**Band gaps of crystals that contain cadmium**

For 9 crystals that contain cadmium, the table gives the band gaps as calculated with RPBE in Elk. We relax the crystal structures with PBEsol before these calculations. The formula gives the mean atomic mass, so no calculation enters it.

```
crystal         structure  band gap (eV)  mean atomic mass (u)
CsCdF3   cubic perovskite           3.59                  60.5
CdZnS2              P-4m2           1.68                  60.5
ZnCdSeS              Pmm2           1.19                  72.2
Cd2SeS              P-4m2           0.99                  84.0
Cd4Se3S             P-43m           0.89                  89.8
Cd2PI                 R3m           0.28                  95.7
Cd4Te3S             P-43m           0.81                 108.1
CdAg            CsCl type           0.00                 110.1
CdTe             wurtzite           0.94                 120.0
```

- In most cases, a larger band gap goes together with a lower mean atomic mass.
- One departure is seen for CdTe, whose band gap of 0.94 eV is larger than the 0.28 eV of Cd2PI, while its mean atomic mass of 120.0 u is higher than the 95.7 u of Cd2PI.
- For band gap, the values run between 0.00 eV for CdAg and 3.59 eV for CsCdF3.

Expect the RPBE band gaps to fall below measured ones in most cases.